# Table of minimum direct gap and mean nearest-neighbour distance for crystals of four elements

Here are the minimum direct gap and mean nearest-neighbour distance of 9 crystals of four elements, as obtained from HISS+SOC calculations with the unnamed code. Unlike the other columns, the mean atomic mass comes from the formula, not from the calculations.

| crystal | structure | mean atomic mass (u) | minimum direct gap (eV) | mean nearest-neighbour distance (Å) |
|---|---|---|---|---|
| SrPtS2O | Cmcm | 72.56 | 2.0 | 2.361 |
| Al3Ga2InSb6 | P3m1 | 88.81 | 0.6 | 2.667 |
| Al3Ga2InN6 | P3m1 | 34.94 | 3.5 | 1.909 |
| Ba2ZnWO6 | Fm-3m | 61.99 | 5.4 | 2.121 |
| ZnCu2GeSe4 | I-42m | 72.62 | 1.3 | 2.395 |
| Al3Ga2InP6 | P3m1 | 43.42 | 2.4 | 2.375 |
| Ca2ZnWO6 | I4/m | 42.54 | 5.5 | 2.011 |
| Sr2ZnWO6 | I4/m | 52.05 | 5.6 | 2.054 |
| Al3Ga2InAs6 | P3m1 | 65.40 | 1.4 | 2.464 |

There is a tendency for the minimum direct gap to be smaller where the mean nearest-neighbour distance is larger. An exception to this is Sr2ZnWO6 compared with Al3Ga2InN6. Its mean nearest-neighbour distance is larger (2.054 Å against 1.909 Å), and still its minimum direct gap (5.6 eV) is larger than that of Al3Ga2InN6 (3.5 eV). Averaged over the 3 entries that contain tungsten, the minimum direct gap is 5.5 eV. The remaining crystals average 1.9 eV. Not all of these crystals are necessarily possible to make, and calculations like these cannot decide that. Some exist only on paper.